## Density, mean nearest-neighbour distance and formation energy results for crystals that contain nitrogen

The following density, mean nearest-neighbour distance and formation energy values were obtained from CP2K calculations with PBE. The set comprised 12 crystals that contain nitrogen. The mean atomic mass was not a result of the calculations. It followed from the chemical formula.

| crystal | structure | mean atomic mass (u) | density (g/cm³) | mean nearest-neighbour distance (Å) | formation energy (eV/atom) |
|---|---|---|---|---|---|
| Ga2B2SbN3 | Amm2 | 40.61 | 2.90 | 1.676 | 0.00 |
| ScBN2 | P3m1 | 20.95 | 3.38 | 1.698 | −0.69 |
| YSc4Al3N8 | Pm | 28.86 | 4.41 | 2.154 | −1.54 |
| Sc2Al3GaN6 | C2/m | 27.05 | 4.56 | 2.104 | −1.17 |
| In2PN | R3m | 68.66 | 5.37 | 2.305 | 0.09 |
| TiNb4C2N3 | R3m | 48.55 | 7.40 | 2.196 | −0.98 |
| Li2TaNb3In2N8 | C222 | 50.95 | 7.65 | 2.149 | −0.58 |
| HfSnNO | R3m | 81.80 | 8.32 | 2.281 | −1.60 |
| NbMo3N4 | P-3m1 | 54.60 | 8.73 | 2.195 | −0.59 |
| HfSiN2 | P-6m2 | 58.65 | 9.63 | 2.113 | −0.44 |
| ZrHf2TiN4 | Cm | 69.01 | 10.18 | 2.212 | −1.86 |
| Hf4Nb2C3N3 | Pm | 81.49 | 11.51 | 2.233 | −1.35 |

- In most cases, the crystals with the higher mean atomic mass also showed the larger mean nearest-neighbour distance.
- Against the tendency, HfSiN2 shows a higher mean atomic mass than TiNb4C2N3 (58.65 u vs. 48.55 u), while its mean nearest-neighbour distance is smaller (2.113 Å vs. 2.196 Å).
- The tendency likewise did not hold for Ga2B2SbN3 and Sc2Al3GaN6. The mean atomic mass of Ga2B2SbN3 was higher at 40.61 u, compared with 27.05 u for Sc2Al3GaN6, while its mean nearest-neighbour distance was smaller, at 1.676 Å compared with 2.104 Å.
- The mean nearest-neighbour distance was largest for In2PN (2.305 Å) and smallest for Ga2B2SbN3 (1.676 Å).

Measured volumes were usually a little smaller than those from PBE, so the PBE densities were likely slightly underestimated.